Crystals that contain calcium: mean nearest-neighbour distance and band gap

Each row of the table belongs to one of 13 crystals that contain calcium and shows its mean nearest-neighbour distance and band gap, as SIESTA calculates them with WC. The band gaps here come from WC, which usually gives smaller values than measurements do. Calculations of this kind do not show whether all of these crystals can be made, and some of them exist only on paper.

```
crystal             mean nearest-neighbour distance (Å)  band gap (eV)
CaPd (CsCl type)                                 3.0069          0.000
Ca3SbAs (Pm-3m)                                  2.9345          0.440
Ca2NbSnO6 (I4/m)                                 2.0995          0.000
CaCl2 (Pnma)                                     2.8028          5.001
CaCd2 (Imma)                                     2.9901          0.000
CaIn3 (Cu3Au type)                               3.2928          0.000
BaCaCu2O4 (Amm2)                                 2.0442          0.000
CaO (rock salt)                                  2.3859          3.528
Ca3Ag3SbAsP (P-6)                                2.8059          0.000
CaBrCl (Cmmm)                                    2.7761          4.708
SrCaO2 (P4/mmm)                                  2.4853          3.205
CaGa5 (F-43m)                                    2.9110          0.000
CaZn2 (Imma)                                     2.7511          0.000
```

In this table, the band gap and the mean nearest-neighbour distance show no clear relation. The mean nearest-neighbour distance ranges from 2.0442 Å for BaCaCu2O4 to 3.2928 Å for CaIn3.